Band gap, formation energy and volume per atom of crystals that contain oxygen from calculation

The table lists the band gap, formation energy and volume per atom of 8 crystals that contain oxygen, calculated with PBEsol in VASP 6.6.1. The mean atomic mass is not a calculated result but follows directly from the formula.

| crystal | structure | band gap (eV) | formation energy (eV/atom) | mean atomic mass (u) | volume per atom (Å³) |
|---|---|---|---|---|---|
| Sr2HfSnO6 | Fm-3m | 3.993 | -2.913 | 57 | 13.6 |
| BaEuV2O6 | P4/mmm | 0.000 | -2.864 | 49 | 11.5 |
| SmAsO4 | I4_1/a | 0.000 | -2.252 | 48 | 12.2 |
| BaSrCd2As4O14 | P1 | 2.523 | -1.728 | 44 | 14.2 |
| Mn2O3 | Ia-3 | 0.000 | -1.679 | 32 | 10.3 |
| RbClO4 | P4_2/nmc | 5.556 | -0.762 | 31 | 17.4 |
| InAuSeO | P4mm | 0.000 | -0.241 | 102 | 18.0 |
| InAg7O4 | P2/m | 0.328 | -0.151 | 78 | 17.6 |

In this set, Sr2HfSnO6 has the lowest formation energy, -2.913 eV/atom, and InAg7O4 the highest, -0.151 eV/atom. As a tendency, the volume per atom is larger for the crystals with a higher formation energy. Mn2O3 does not follow this tendency: its formation energy is higher than that of Sr2HfSnO6 (-1.679 eV/atom compared with -2.913 eV/atom), yet its volume per atom is smaller (10.3 Å³ compared with 13.6 Å³).